Crystals that contain silicon, calculated minimum direct gap, entropy at 298 K and Young's modulus

Listed here are 11 crystals that contain silicon and their minimum direct gap, entropy at 298 K and Young's modulus, each value calculated by VASP 6.6.1 with PBEsol.

| crystal | structure | minimum direct gap (eV) | entropy at 298 K (J/(K·mol of atoms)) | Young's modulus (GPa) |
|---|---|---|---|---|
| MgSiO3 | R-3 | 6.139 | 10.9 | 313 |
| Y2Si2O7 | C2/m | 4.824 | 17.0 | 157 |
| ZrSiO4 | I4_1/a | 4.372 | 13.2 | 287 |
| Si3GeO8 | Pmmm | 3.892 | 9.9 | 458 |
| ScInSi2O7 | C2 | 3.587 | 16.1 | 177 |
| Hf3SiO8 | Immm | 2.683 | 17.9 | 281 |
| ZrPtSi | half-Heusler | 1.873 | 29.4 | 179 |
| OsSi | P2_13 | 0.562 | 25.3 | 225 |
| SiGe5 | I-4m2 | 0.443 | 30.1 | 126 |
| Ru4Si3Ge | R3 | 0.287 | 23.9 | 272 |
| Si5Sn | I-4m2 | 0.195 | 23.6 | 125 |

SiGe5 has the highest entropy at 298 K at 30.1 J/(K·mol of atoms). Si3GeO8 has the lowest entropy at 298 K at 9.9 J/(K·mol of atoms). On the whole, entropy at 298 K runs against minimum direct gap: the larger the minimum direct gap, the lower the entropy at 298 K, with exceptions.

One exception: the minimum direct gap of ZrPtSi is larger than that of Si5Sn, 1.873 eV against 0.195 eV, yet its entropy at 298 K, 29.4 J/(K·mol of atoms), is higher than 23.6 J/(K·mol of atoms). Likewise, Y2Si2O7 has a larger minimum direct gap than Si3GeO8 (4.824 eV vs. 3.892 eV) but a higher entropy at 298 K (17.0 J/(K·mol of atoms) vs. 9.9 J/(K·mol of atoms)).